# Films that contain aluminium compared by surface energy, mean nearest-neighbour distance, electron affinity and band gap

I calculated the surface energy, mean nearest-neighbour distance, electron affinity and band gap for 16 films that contain aluminium with PBE, using VASP 6.6.1, and put the results in the table below.

\begin{tabular}{lrrrrrr}
\hline
crystal & crystal structure & film & surface energy (J/m²) & mean nearest-neighbour distance (Å) & electron affinity (eV) & band gap (eV) \\
\hline
Al2BN3(100) & Cmc2\_1 & 4.5 Å & 2.662 & 1.6896 & 2.78 & 1.7 \\
NaAlAsI(110) & Fmmm & 5.9 Å & 0.177 & 2.6218 & 3.73 & 0.7 \\
Al3In2SbAs4(11-20) & R3m & 4.3 Å & 0.413 & 2.4944 & 3.64 & 1.7 \\
GaAl3N4(11-20) & P3m1 & 7.9 Å & 2.062 & 1.8593 & 3.33 & 2.3 \\
Al3Sb2As(11-20) & P3m1 & 6.4 Å & 0.575 & 2.5801 & 4.89 & 0.2 \\
Al4GaAs4P(11-20) & R3m & 4.0 Å & 0.556 & 2.3872 & 3.70 & 1.9 \\
Al3In2As3P2(11-20) & R3m & 8.2 Å & 0.588 & 2.4490 & 4.02 & 1.3 \\
Al4Sb2AsP(11-20) & R3m & 4.2 Å & 0.448 & 2.4675 & 3.71 & 1.7 \\
Sc2AlIn2N5(010) & Imm2 & 9.2 Å & 0.818 & 2.1837 & 3.19 & 1.0 \\
Al2GaP3(100) & I-4m2 & 7.8 Å & 0.833 & 2.3498 & 4.26 & 1.4 \\
Al2Ga2C3(11-20) & R-3m & 6.7 Å & 1.482 & 1.9740 & 3.62 & 1.1 \\
RbAlO2(010) & Pna2\_1 & 4.0 Å & 1.027 & 1.9739 & 1.98 & 2.2 \\
Al2GaIn2Sb5(100) & Imm2 & 9.1 Å & 0.426 & 2.7211 & 3.86 & 0.8 \\
Sc2AlN3(001) & Immm & 18.5 Å & 2.554 & 2.1093 & 2.67 & 0.7 \\
MgAl2C2(10-11) & P-3m1 & 7.9 Å & 1.447 & 2.0843 & 2.16 & 1.4 \\
AlGaTlP3(010) & Imm2 & 4.0 Å & 0.500 & 2.3567 & 3.91 & 1.4 \\
\hline
\end{tabular}

At the top end for electron affinity is Al3Sb2As(11-20) with 4.89 eV. At the bottom is RbAlO2(010) with 1.98 eV. Broadly, the crystals with a larger electron affinity are the ones with a larger mean nearest-neighbour distance, though there are exceptions.

It doesn't hold for Al2GaP3(100) and Al3In2SbAs4(11-20). With 4.26 eV against 3.64 eV, Al2GaP3(100) has the larger electron affinity of the two, yet its mean nearest-neighbour distance (2.3498 Å) is smaller than that of Al3In2SbAs4(11-20) (2.4944 Å). Likewise for GaAl3N4(11-20) and Sc2AlN3(001), the electron affinity is larger for GaAl3N4(11-20) (3.33 eV, compared with 2.67 eV for Sc2AlN3(001)), and still the mean nearest-neighbour distance of GaAl3N4(11-20) is smaller (1.8593 Å, compared with 2.1093 Å). For the 6 crystals that contain arsenic, the mean electron affinity is 3.95 eV. For all the others it is 3.18 eV.